The following table gives calculated values of the surface energy and band gap for 10 films with (010) faces that contain hydrogen. All calculations were carried out with PBEsol in Quantum ESPRESSO 7.5.

| crystal | crystal structure | film | surface energy (J/m²) | band gap (eV) |
|---|---|---|---|---|
| NaLiH4N2(010) | Fdd2 | 6.3 Å | 0.207 | 2.25 |
| NaAgH2F4(010) | C2/m | 8.8 Å | 0.220 | 2.70 |
| KHS(010) | P2_1/m | 4.9 Å | 0.223 | 3.19 |
| LiHC2O2(010) | P-1 | 4.7 Å | 0.282 | 2.75 |
| NaHO(010) | P2_1/m | 6.7 Å | 0.407 | 2.70 |
| BaH2(010) | Pnma | 4.1 Å | 0.463 | 2.59 |
| AlH3(010) | Pnnm | 11.0 Å | 0.516 | 2.74 |
| CaH2(010) | Pnma | 3.5 Å | 0.663 | 3.21 |
| GaHO2(010) | Pnma | 4.5 Å | 1.245 | 2.74 |
| TaVH(010) | Cm | 6.4 Å | 2.952 | 0.00 |

The surface energy and the band gap did not show any clear connection here. The band gap ranged from 0.00 eV for TaVH(010) to 3.21 eV for CaH2(010).